The table below lists the maximum atomic spin moment and maximum gap near the Fermi level of 6 point defects in crystals that contain calcium, as calculated with WC in SIESTA 5.4.2. The geometries were not relaxed with the method used here but beforehand with PBEsol.

| crystal | crystal structure | defect | max. spin moment of an atom (μB) | max. gap near the Fermi level (eV) |
|---|---|---|---|---|
| CaSiSnO5 | C2/c | Ga-doped, cell of 32 atoms | 0.216 | 3.10 |
| CaCO3 | R-3c | Li interstitial, cell of 41 atoms | 0.439 | 2.69 |
| CaV2O6 | C2/m | Ti-doped, cell of 27 atoms | 0.470 | 2.59 |
| CaTi4P6O24 | R-3 | Ti vacancy (site 1 of 2), cell of 34 atoms | 0.544 | 2.29 |
| CaZrTa2O8 | C2 | W-doped, cell of 24 atoms | 0.673 | 2.67 |
| CaCN2 | R-3m | C vacancy, −0.5% biaxial strain in the (0001) plane, cell of 31 atoms | 0.810 | 2.39 |

- The maximum gap near the Fermi level ranges from 2.29 eV for the Ti vacancy in CaTi4P6O24 to 3.10 eV for Ga-doped CaSiSnO5.
- As a rule, though not always, the crystals whose maximum atomic spin moment is larger are those whose maximum gap near the Fermi level is smaller.
- Compare W-doped CaZrTa2O8 with Ti-doped CaV2O6. The maximum atomic spin moment of W-doped CaZrTa2O8 is 0.673 μB, that of Ti-doped CaV2O6 0.470 μB, and yet the maximum gap near the Fermi level of W-doped CaZrTa2O8 (2.67 eV) is larger than that of Ti-doped CaV2O6 (2.59 eV).